For 14 sheets that contain selenium, the table gives the layer spacing, interlayer binding energy and mean nearest-neighbour distance that UPET yields at the PET-OMAD-S+D3(BJ) level.

| crystal | form | layer spacing (Å) | binding energy of the two layers (J/m²) | mean nearest-neighbour distance (Å) |
|---|---|---|---|---|
| Bi2Te2Se | turned 180°, Te over Te | 10.77 | 0.381 | 3.0085 |
| Y2Te2Se | parallel, Te over Te | 10.37 | 0.435 | 2.9270 |
| Sb2TeSe2 | parallel, Se over Te | 9.35 | 0.710 | 2.8437 |
| ScSbTe2Se | parallel, Se over Sc | 9.80 | 0.631 | 2.8129 |
| ScBiTeSe2 | parallel, Te over a deeper Se | 9.54 | 0.740 | 2.7909 |
| InSe | parallel, Se over a hollow | 8.06 | 0.487 | 2.6264 |
| SnSeS | turned 180°, S over Se | 6.51 | 0.317 | 2.6126 |
| ZrSeS | parallel, S over Zr | 5.84 | 0.607 | 2.5739 |
| In2SeS | turned 180°, S over In | 7.99 | 0.465 | 2.5674 |
| GaInSe2 | turned 180°, Se over Se | 8.59 | 0.333 | 2.5363 |
| MoSe2 | parallel, Se over Se | 6.80 | 0.580 | 2.5027 |
| PtSe2 | turned 180°, Se over a deeper Se | 5.07 | 0.837 | 2.4867 |
| GaSe | turned 180°, Se over Ga | 7.75 | 0.471 | 2.4281 |
| Al2SeS | turned 180°, Se over S | 8.35 | 0.303 | 2.3693 |

Crystals with a larger layer spacing mostly have a larger mean nearest-neighbour distance as well. One exception involves Al2SeS and ZrSeS. The layer spacing of Al2SeS is larger (8.35 Å against 5.84 Å), but its mean nearest-neighbour distance is smaller (2.3693 Å against 2.5739 Å). Averaged over the 5 crystals that contain tellurium, the layer spacing comes to 9.97 Å, against 7.22 Å for the rest.